This entry collects mean nearest-neighbour distance and work function for 7 films that contain scandium. The values come from PBEsol calculations carried out in GPAW.

```
crystal            crystal structure                    film  mean nearest-neighbour distance (Å)  work function (eV)
Sc3Hf2B5C5(11-20)                  –  7 Å, Hf at the surface                                1.899                 4.0
ScN(110)                   rock salt                   7.9 Å                                2.145                 3.2
ScInN2(100)                     C2/m                   9.7 Å                                2.179                 4.0
ScNbSi4(110)                    F222                   4.2 Å                                2.511                 3.7
ScNbSiGe(010)                 Pmc2_1                  15.5 Å                                2.562                 4.2
ScP(110)                   rock salt                   9.3 Å                                2.584                 4.3
ScInCu2(110)                 Heusler                   6.7 Å                                2.705                 4.2
```

Of the crystals listed, ScP(110) has the largest work function (4.3 eV) and ScN(110) the smallest (3.2 eV). The mean nearest-neighbour distance and the work function tend to go up and down together across the table. Sc3Hf2B5C5(11-20) does not follow this pattern: its work function is larger than that of ScNbSi4(110) (4.0 eV against 3.7 eV), yet its mean nearest-neighbour distance is smaller (1.899 Å against 2.511 Å).